## A worked example: substitution energy and density of states near the Fermi level in point defects in crystals that contain silicon

Each row of the table is one of 14 point defects in crystals that contain silicon, and the columns give the substitution energy and density of states near the Fermi level. These values were obtained by calculation with PBEsol in VASP.

```
crystal      crystal structure                                                             defect  substitution energy (eV)  DOS within 0.4 eV of the Fermi level (states/eV per atom)
PdPt3Si4                    Pm                                         Al-doped, cell of 32 atoms                    -0.778                                                        0.2
VSiC2                      R3m                                         Sc-doped, cell of 28 atoms                    -0.627                                                        0.4
Si3Ge2SnC2                Pmm2  As-doped, +3% biaxial strain in the (001) plane, cell of 32 atoms                    -0.153                                                        0.2
NiRuSi                      Pm                                         Al-doped, cell of 24 atoms                    -0.019                                                        0.7
BaSrSi4                   P2/m                                         Al-doped, cell of 24 atoms                     0.135                                                        0.3
TiSi                      Cmmm                                         Hf-doped, cell of 32 atoms                     0.316                                                        0.6
Ti2CuAuSi4               P-4m2                                         Ta-doped, cell of 32 atoms                     0.336                                                        0.4
W5Si6Ge4                    Cm                                         As-doped, cell of 30 atoms                     0.446                                                        0.2
HfTi3Be4Si4               P2/m                                          Y-doped, cell of 24 atoms                     0.465                                                        0.3
NiSi                      Pnma                                         Ge-doped, cell of 32 atoms                     0.518                                                        0.3
SnGeSiC                    R3m                                         Ga-doped, cell of 28 atoms                     0.528                                                        0.1
SiSn                      P3m1                                         Pb-doped, cell of 24 atoms                     0.529                                                        0.2
HfTiIr2Si4                  Pm                                         Co-doped, cell of 32 atoms                     0.627                                                        0.5
LaFeSi                  P4/nmm                                         Zn-doped, cell of 24 atoms                     0.740                                                        0.8
```

The highest substitution energy belongs to Zn-doped LaFeSi (0.740 eV), the lowest to Al-doped PdPt3Si4 (-0.778 eV). For density of states near the Fermi level and substitution energy, this table shows no clear relation.

We treat the defects as neutral, and their energies are given for atoms exchanged with the pure elements.